## Computed values of net spin moment per atom and degree of spin polarisation near the Fermi level for crystals that contain barium

GPAW calculations with PBE+U provided the net spin moment per atom and degree of spin polarisation near the Fermi level of the 6 crystals that contain barium in the table. The crystal structures were relaxed beforehand with PBEsol, a different method from the one used for these values.

\begin{tabular}{lrr}
\hline
crystal & net moment per atom (μB) & degree of spin polarisation (\%) \\
\hline
BaFeO3 (P6\_3/mmc) & 0.8 & 79.7 \\
Ba2TaFeO6 (P4/mmm) & 0.5 & 46.9 \\
Ba2CuWO6 (Fm-3m) & 0.1 & 100.0 \\
BaCoO3 (P6\_3/mmc) & 0.2 & 97.4 \\
BaCaCr2O6 (P4/mmm) & 0.4 & 90.2 \\
Ba2NbFeO6 (P4/mmm) & 0.5 & 46.0 \\
\hline
\end{tabular}

The net spin moment per atom tends to fall as the degree of spin polarisation near the Fermi level rises across the table. Contrary to this tendency, the net spin moment per atom of BaFeO3 (0.8 μB) is larger than that of Ba2NbFeO6 (0.5 μB), even though the degree of spin polarisation near the Fermi level of BaFeO3 (79.7 %) is higher than that of Ba2NbFeO6 (46.0 %). Of the crystals listed, Ba2CuWO6 has the highest degree of spin polarisation near the Fermi level (100.0 %) and Ba2NbFeO6 the lowest (46.0 %).

Such results leave open whether every crystal listed can be synthesized. Several are hypothetical structures.